Listed below are 20 crystals that contain aluminium together with their band gap, density and mean nearest-neighbour distance. The values come from PBE calculations performed in the unnamed plane-wave code. Of the quantities listed, the mean atomic mass is the one determined by the formula and not by the calculations.

```json
[
  {"crystal": "Al5In4Ni6", "structure": "R3", "mean atomic mass (u)": 63, "band gap (eV)": 0.00, "density (g/cm³)": 6.616, "mean nearest-neighbour distance (Å)": 2.493},
  {"crystal": "AlInSbAs", "structure": "R3m", "mean atomic mass (u)": 85, "band gap (eV)": 0.00, "density (g/cm³)": 4.734, "mean nearest-neighbour distance (Å)": 2.644},
  {"crystal": "AlCu3", "structure": "P-3m1", "mean atomic mass (u)": 54, "band gap (eV)": 0.00, "density (g/cm³)": 7.035, "mean nearest-neighbour distance (Å)": 2.574},
  {"crystal": "Ce2AlRuO6", "structure": "I4/m", "mean atomic mass (u)": 50, "band gap (eV)": 0.00, "density (g/cm³)": 7.284, "mean nearest-neighbour distance (Å)": 2.008},
  {"crystal": "Al7NiCu4", "structure": "Pmmm", "mean atomic mass (u)": 42, "band gap (eV)": 0.00, "density (g/cm³)": 4.423, "mean nearest-neighbour distance (Å)": 2.516},
  {"crystal": "Al5Mo", "structure": "P6_322", "mean atomic mass (u)": 38, "band gap (eV)": 0.00, "density (g/cm³)": 4.129, "mean nearest-neighbour distance (Å)": 2.756},
  {"crystal": "Al4Ir3", "structure": "C2/m", "mean atomic mass (u)": 98, "band gap (eV)": 0.00, "density (g/cm³)": 9.332, "mean nearest-neighbour distance (Å)": 2.529},
  {"crystal": "TiAl4", "structure": "C2/m", "mean atomic mass (u)": 31, "band gap (eV)": 0.00, "density (g/cm³)": 3.093, "mean nearest-neighbour distance (Å)": 2.794},
  {"crystal": "AlGa2In2As5", "structure": "R3m", "mean atomic mass (u)": 77, "band gap (eV)": 0.00, "density (g/cm³)": 4.928, "mean nearest-neighbour distance (Å)": 2.531},
  {"crystal": "AlAg", "structure": "Pmmn", "mean atomic mass (u)": 67, "band gap (eV)": 0.00, "density (g/cm³)": 6.649, "mean nearest-neighbour distance (Å)": 2.718},
  {"crystal": "AlCuSiSe4", "structure": "Aem2", "mean atomic mass (u)": 62, "band gap (eV)": 0.00, "density (g/cm³)": 4.369, "mean nearest-neighbour distance (Å)": 2.335},
  {"crystal": "Al3B3PN5", "structure": "Amm2", "mean atomic mass (u)": 18, "band gap (eV)": 0.00, "density (g/cm³)": 2.671, "mean nearest-neighbour distance (Å)": 1.626},
  {"crystal": "Al2B2AsP3", "structure": "Amm2", "mean atomic mass (u)": 30, "band gap (eV)": 0.38, "density (g/cm³)": 3.041, "mean nearest-neighbour distance (Å)": 2.141},
  {"crystal": "AlGaIn2Se6", "structure": "Cm", "mean atomic mass (u)": 80, "band gap (eV)": 0.51, "density (g/cm³)": 5.241, "mean nearest-neighbour distance (Å)": 2.557},
  {"crystal": "TaAlSn2O6", "structure": "P4/mmm", "mean atomic mass (u)": 54, "band gap (eV)": 1.28, "density (g/cm³)": 7.292, "mean nearest-neighbour distance (Å)": 2.084},
  {"crystal": "Y4AlGaN6", "structure": "Cm", "mean atomic mass (u)": 45, "band gap (eV)": 1.73, "density (g/cm³)": 4.767, "mean nearest-neighbour distance (Å)": 2.073},
  {"crystal": "Al2S3", "structure": "R-3c", "mean atomic mass (u)": 30, "band gap (eV)": 2.44, "density (g/cm³)": 2.842, "mean nearest-neighbour distance (Å)": 2.392},
  {"crystal": "Lu4NbAlO10", "structure": "Cc", "mean atomic mass (u)": 61, "band gap (eV)": 3.54, "density (g/cm³)": 7.036, "mean nearest-neighbour distance (Å)": 1.939},
  {"crystal": "LaLuSc2Al4O12", "structure": "C2/m", "mean atomic mass (u)": 35, "band gap (eV)": 3.73, "density (g/cm³)": 5.057, "mean nearest-neighbour distance (Å)": 1.929},
  {"crystal": "AlPO4", "structure": "P3_121", "mean atomic mass (u)": 20, "band gap (eV)": 5.61, "density (g/cm³)": 2.456, "mean nearest-neighbour distance (Å)": 1.577}
]
```

Crystals with a higher density tend to have a higher mean atomic mass as well, although the trend is not without exceptions. Ce2AlRuO6 and AlInSbAs run counter to this tendency. Ce2AlRuO6 has the higher density of the two, 7.284 g/cm³ against 4.734 g/cm³, but a lower mean atomic mass, 50 u against 85 u. In AlInSbAs, the atoms are heavier than in Ce2AlRuO6, yet AlInSbAs is the less dense crystal. The reason is the volume per atom, 29.68 Å³ compared with 11.50 Å³, because density is obtained by dividing the mean atomic mass by the volume per atom. Likewise, TaAlSn2O6 has a higher density than AlGaIn2Se6 (7.292 g/cm³ and 5.241 g/cm³, respectively), but a lower mean atomic mass (54 u and 80 u). Density is mean atomic mass over volume per atom. For AlGaIn2Se6, the volume per atom of 25.35 Å³ exceeds the 12.33 Å³ of TaAlSn2O6 by enough to make AlGaIn2Se6 the less dense of the two, even though its atoms are heavier.